### Young's moduli for a set of crystals that contain gallium

Calculations with PET-OMAD-S in UPET 0.3.1 provided the Young's moduli of 9 crystals that contain gallium, which are summarized in the table below. Only the mean atomic mass is not a calculated quantity here. It is fixed by the formula.

```
crystal             mean atomic mass (u)  Young's modulus (GPa)
AlGa2InSb4 (Pmm2)                  96.04                     62
Al6Ga4InBSb12 (Cm)                 84.48                     69
GaAs (zinc blende)                 72.32                     94
Ga2InAsP2 (P4mm)                   65.19                     78
Al3GaSbAs3 (R3m)                   62.15                     87
Li2AlGaSe4 (I-4)                   53.31                     44
Al2GaIn2P5 (Cm)                    50.82                     94
Sc3Ga2InN6 (Cm)                    39.43                    289
Ga3B2P5 (R3m)                      38.57                    150
```

When the crystals are compared pairwise, the one with the higher Young's modulus mostly has the lower mean atomic mass. Not every pair follows the rule. For GaAs the Young's modulus is 94 GPa and for Li2AlGaSe4 it is 44 GPa, yet the mean atomic mass of GaAs (72.32 u) is higher than that of Li2AlGaSe4 (53.31 u).